Calculated density and mean nearest-neighbour distance of crystals that contain phosphorus

This table covers 7 crystals that contain phosphorus. Its columns give the density and mean nearest-neighbour distance, computed with GFN1-xTB using tblite 0.8.0. Keep in mind that the mean atomic mass is not computed. It is fixed by the formula.

| crystal | structure | density (g/cm³) | mean atomic mass (u) | mean nearest-neighbour distance (Å) |
|---|---|---|---|---|
| Ga6SbAs3P2 | Cm | 4.723 | 68.90 | 2.47 |
| Ga3As2P | P6_3mc | 4.594 | 65.00 | 2.47 |
| AlGa3In4As2P6 | Pm | 4.403 | 64.44 | 2.48 |
| Al3Ga4As6P | R3m | 4.373 | 60.02 | 2.44 |
| Ga4SbAsP4 | R3m | 4.209 | 59.95 | 2.45 |
| Al4Ga3As2P5 | R3m | 3.337 | 44.42 | 2.42 |
| AlB3P4 | P-4m2 | 2.692 | 22.91 | 2.07 |

In the table, AlGa3In4As2P6 has the largest mean nearest-neighbour distance. That value is 2.48 Å. At the other end sits AlB3P4, with 2.07 Å. Put the mean nearest-neighbour distance next to the mean atomic mass. Where the mean nearest-neighbour distance is larger, the mean atomic mass is mostly higher as well. Compare AlGa3In4As2P6 with Ga6SbAs3P2. The mean nearest-neighbour distance is 2.48 Å for AlGa3In4As2P6 and 2.47 Å for Ga6SbAs3P2. The mean atomic mass is 64.44 u for AlGa3In4As2P6 and 68.90 u for Ga6SbAs3P2. So here the trend breaks, since the mean atomic mass of AlGa3In4As2P6 is lower.